### Density of states near the Fermi level and defect formation energy of point defects in crystals that contain zirconium

The table lists the density of states near the Fermi level and defect formation energy of 20 point defects in crystals that contain zirconium, calculated with PBEsol in VASP 6.6.1.

```
crystal     crystal structure                                                              defect  DOS within 0.4 eV of the Fermi level (states/eV per atom)  defect formation energy (eV)
Zr2CuSb3                P-4m2                          Sb vacancy (5-fold site), cell of 23 atoms                                                       0.66                           3.0
Zr3HfN4                  R-3m                                        Hf vacancy, cell of 31 atoms                                                       0.28                           3.4
Zr2Hf2CN3                Imm2                           N vacancy (site 1 of 3), cell of 31 atoms                                                       0.30                           3.9
ZrTa3C4                 Pm-3m                          C vacancy (next to 6 Ta), cell of 31 atoms                                                       0.29                           0.2
ZrTa2C3                  Immm                           C vacancy (site 2 of 2), cell of 29 atoms                                                       0.29                           0.7
ZrTi5N6                 P-3m1                          Ti vacancy (site 1 of 3), cell of 47 atoms                                                       0.36                           4.1
Zr3HfTi2N6                 Cm           N vacancy (next to 2 Hf, 2 Ti and 2 Zr), cell of 35 atoms                                                       0.39                           3.3
ZrHf3N4                 Pm-3m                 N vacancy (next to 4 Hf and 2 Zr), cell of 31 atoms                                                       0.33                           3.5
ZrH                  P4_2/mmc                                    H interstitial, cell of 33 atoms                                                       0.53                           0.1
ZrTi3N4                 Pm-3m                                        Zr vacancy, cell of 31 atoms                                                       0.40                           4.0
Zr3Hf                   P-6m2                                        Hf vacancy, cell of 35 atoms                                                       1.07                           2.3
Zr2Hf2C3N                R-3m                                 Hf-on-Zr antisite, cell of 32 atoms                                                       0.17                          −0.2
Zr6CN5                   Cmmm                          Zr vacancy (site 3 of 4), cell of 23 atoms                                                       0.21                           4.8
Zr2CuSe4               spinel                                        Cu vacancy, cell of 27 atoms                                                       0.34                          −0.3
Zr2CS                P6_3/mmc                                   C-on-S antisite, cell of 32 atoms                                                       0.23                           3.9
ZrTiNbN3                 I4mm                                 Nb-on-Zr antisite, cell of 30 atoms                                                       0.42                           1.3
ZrB2                   P6/mmm                                        Zr vacancy, cell of 23 atoms                                                       0.19                           3.0
Zr5HfN6                  C2/m                                    N interstitial, cell of 25 atoms                                                       0.27                           2.9
SrCaZr2Al8                R3m  Al-on-Zr antisite (next to 12 Al, 1 Sr and 3 Zr), cell of 36 atoms                                                       0.48                           2.0
Zr2Ti3N5                 R-3m                                        Zr vacancy, cell of 39 atoms                                                       0.35                           3.2
```

At 1.07 states/eV per atom, the density of states near the Fermi level of the Hf vacancy in Zr3Hf is the highest in the table. That of the Hf-on-Zr antisite in Zr2Hf2C3N, at 0.17 states/eV per atom, is the lowest. The defect formation energy and the density of states near the Fermi level vary here without a clear connection. The 6 crystals that contain carbon have a mean density of states near the Fermi level of 0.25 states/eV per atom. The others average 0.43 states/eV per atom.

The defects are neutral, and their energies are for atoms exchanged with the pure elements.